Each row of the table below is one of 6 crystals of space group I-4m2 that contain arsenic. The columns give the effective hole mass, minimum direct gap, lattice parameter c and minimum optical phonon frequency, which we calculated with LDA in SIESTA.

| crystal | hole mass (mₑ) | minimum direct gap (eV) | c (Å) | min. optical phonon at Γ (cm⁻¹) |
|---|---|---|---|---|
| AlGa2SbAs2 | 0.1 | 0.34 | 17.2894 | 58.48 |
| AlGa2As2P | 0.2 | 1.40 | 16.7078 | 80.13 |
| Al2CuAsTe2 | 0.3 | 0.92 | 17.6442 | 54.81 |
| Al3As2P | 0.3 | 1.74 | 16.7146 | 91.08 |
| Al2CuAsSe2 | 0.3 | 0.80 | 16.6994 | 61.53 |
| Al2CuAsS2 | 0.4 | 1.01 | 15.9393 | 74.54 |

Next we compared the minimum optical phonon frequency with the minimum direct gap. Crystals with a higher minimum optical phonon frequency mostly had a larger minimum direct gap as well, though not in every case. Not all crystals followed this. Compared with Al2CuAsTe2, AlGa2SbAs2 had a higher minimum optical phonon frequency, 58.48 cm⁻¹ against 54.81 cm⁻¹, and still a smaller minimum direct gap, 0.34 eV against 0.92 eV.